Formation energy, elastic constant C44 and Poisson's ratio across a set of crystals that contain mercury

For 8 crystals that contain mercury we list here the formation energy, elastic constant C44 and Poisson's ratio, which were obtained from calculations with PBE, carried out in GPAW 26.7.0.

| crystal | structure | formation energy (eV/atom) | C44 (GPa) | Poisson's ratio |
|---|---|---|---|---|
| CsHg2 | cubic Laves | −0.2235 | 3.2 | 0.355 |
| HgTe | wurtzite | −0.1927 | 10.7 | 0.334 |
| MgHg2Te2Se | P3m1 | −0.4547 | 11.6 | 0.342 |
| MgHg2Te3 | I-4m2 | −0.4146 | 17.5 | 0.334 |
| Zn2HgTe2Se | I-4m2 | −0.4187 | 25.6 | 0.309 |
| Be2HgTe2Se | I-4m2 | −0.3346 | 33.5 | 0.278 |
| YHg | CsCl type | −0.5279 | 36.6 | 0.316 |
| ZrCu2Hg | Heusler | −0.1511 | 73.7 | 0.325 |

As far as this set of crystals is concerned, the Poisson's ratio gives no clear indication of the formation energy. Of the crystals listed, ZrCu2Hg has the highest formation energy, −0.1511 eV/atom, and YHg the lowest, at −0.5279 eV/atom.